Density, band gap and volume per atom for a set of crystals that contain oxygen

For 8 crystals that contain oxygen, the table gives the density, band gap and volume per atom. These are calculated values, obtained with PBEsol in the unnamed code.

| crystal | structure | density (g/cm³) | band gap (eV) | volume per atom (Å³) |
|---|---|---|---|---|
| NiO | NiAs type | 7.2 | 0.00 | 8.6 |
| Ti3O4 | Amm2 | 4.9 | 0.00 | 10.0 |
| CuO | Cccm | 6.2 | 0.00 | 10.7 |
| MgInGaO4 | R3m | 5.5 | 2.07 | 11.7 |
| Al2O3 | Amm2 | 2.7 | 4.01 | 12.5 |
| BaTiO3 | cubic perovskite | 6.2 | 1.82 | 12.5 |
| CaO | P6_3/mmc | 2.9 | 3.14 | 16.1 |
| BaO | NiAs type | 6.2 | 2.21 | 20.5 |

The volume per atom mostly follows the band gap. Crystals whose band gap is larger generally show a larger volume per atom. There are exceptions, Al2O3 among them. Its band gap (4.01 eV) is larger than that of BaO (2.21 eV), while its volume per atom (12.5 Å³) is smaller than that of BaO (20.5 Å³).

As a rule, measured band gaps are larger than those obtained with PBEsol.